# Crystals that contain indium, calculated mean nearest-neighbour distance, density and formation energy

This memo covers 9 crystals that contain indium. Their mean nearest-neighbour distance, density and formation energy were calculated with MACE using MACE-MPA-0, and the results are tabulated below. The mean atomic mass column comes from the formula alone and involves no calculation.

```
crystal         structure  mean nearest-neighbour distance (Å)  mean atomic mass (u)  density (g/cm³)  formation energy (eV/atom)
InBSb2                R3m                                 2.44                 92.29            5.849                      0.3736
Al2GaIn3Sb4As2         C2                                 2.78                 92.09            6.237                      0.0321
InSbAsP              Pmm2                                 2.72                 85.62            6.093                      0.0405
AlIn5As5P              Pm                                 2.59                 83.89            4.989                     −0.2721
Ga2In4AsP5             Cm                                 2.47                 69.04            4.556                     −0.2876
LuIn3O6                Cm                                 2.12                 61.54            7.415                     −2.1862
GaIn5N6                Cm                                 2.09                 60.66            6.574                     −0.0276
GaIn2Cu3O6          P-3m1                                 1.93                 48.83            6.050                     −1.3033
ScAlInN3             Imm2                                 2.13                 38.13            5.739                     −0.8840
```

Al2GaIn3Sb4As2 shows the largest mean nearest-neighbour distance in the table, at 2.78 Å, whilst GaIn2Cu3O6 shows the smallest, at 1.93 Å. Crystals whose mean atomic mass is higher mostly show a larger mean nearest-neighbour distance as well. This does not hold for every pair. InBSb2 has the higher mean atomic mass (92.29 u against 85.62 u for InSbAsP), yet its mean nearest-neighbour distance is smaller: 2.44 Å against 2.72 Å.